## Calculated Poisson's ratio, minimum optical phonon frequency and Debye temperature of crystals that contain scandium

Calculated values of Poisson's ratio, minimum optical phonon frequency and Debye temperature are reported here for 8 crystals that contain scandium. They were obtained with SevenNet 0.13.0 at the SevenNet-0 level.

| crystal | structure | Poisson's ratio | min. optical phonon at Γ (cm⁻¹) | elastic Debye temperature (K) |
|---|---|---|---|---|
| Sc3C2Cl | P-3m1 | 0.262 | 113 | 571.59 |
| ScZnGaO4 | Imma | 0.323 | 106 | 511.85 |
| YScN2 | P4/nmm | 0.265 | 131 | 624.27 |
| Sc3GaInN5 | R3m | 0.338 | 50 | 514.28 |
| ScZn3InO6 | R3m | 0.355 | 52 | 412.79 |
| ScCuW2O8 | P2 | 0.369 | 73 | 330.40 |
| LuScSi2O7 | C2 | 0.308 | 115 | 533.43 |
| ScAlBi2O6 | R3 | 0.288 | 75 | 365.08 |

As a rule, though not in every case, the Poisson's ratio is lower for crystals whose minimum optical phonon frequency is higher. ScCuW2O8 and Sc3GaInN5 provide a counterexample. The minimum optical phonon frequency of ScCuW2O8 is higher (73 cm⁻¹ against 50 cm⁻¹), but the Poisson's ratio of ScCuW2O8 is higher (0.369 against 0.338). The values of minimum optical phonon frequency span the interval between 50 cm⁻¹, for Sc3GaInN5, and 131 cm⁻¹, for YScN2.